Using SIESTA 5.4.2 at the PBE level, the density and volume per atom were computed for 6 crystals of two elements, and the table below reports them. No calculation is needed for the mean atomic mass, since it follows from the formula alone.

```
crystal  structure  mean atomic mass (u)  density (g/cm³)  volume per atom (Å³)
LiMg7        Im-3m                  22.1              1.7                22.156
Al3Pt       P4/mmm                  69.0              7.3                15.714
AgSb        P4/mmm                 114.8              8.2                23.199
NbRu2       I4/mmm                  98.3             10.6                15.403
Hf5Si3    P6_3/mcm                 122.1             10.9                18.604
Ta3Mo        Fm-3m                 159.7             15.1                17.575
```

Comparing the columns shows that a higher density mostly accompanies a higher mean atomic mass, even if the pattern has exceptions. One exception is AgSb compared with NbRu2. Although the mean atomic mass of AgSb is higher, at 114.8 u against 98.3 u, its density of 8.2 g/cm³ is lower than the 10.6 g/cm³ of NbRu2. Density is the mean atomic mass divided by the volume per atom, so a crystal with heavier atoms can still be less dense if each atom has enough room. This is the case for AgSb: its volume per atom is 23.199 Å³, while that of NbRu2 is 15.403 Å³.